Below you'll find density and volume per atom for 7 crystals of space group R-3c that contain phosphorus. These are calculated values. I used the unnamed code with PBE. The mean atomic mass only depends on the formula. It isn't one of the calculated values.

| crystal | mean atomic mass (u) | density (g/cm³) | volume per atom (Å³) |
|---|---|---|---|
| As3P2 | 57 | 4.669 | 20.4 |
| Ga3P2 | 54 | 4.409 | 20.4 |
| In2P3 | 65 | 4.273 | 25.1 |
| B3P2 | 19 | 3.031 | 10.3 |
| P | 31 | 2.789 | 18.4 |
| AlP3 | 30 | 2.711 | 18.4 |
| Be3P | 15 | 2.043 | 11.8 |

- The largest volume per atom in the table belongs to In2P3 (25.1 Å³). The smallest belongs to B3P2 (10.3 Å³).
- Volume per atom and mean atomic mass tend to go together. Where the volume per atom is larger, the mean atomic mass is usually higher too.
- Compare Be3P with B3P2. Be3P has a larger volume per atom (11.8 Å³ against 10.3 Å³). Its mean atomic mass, though, is lower: 15 u against 19 u.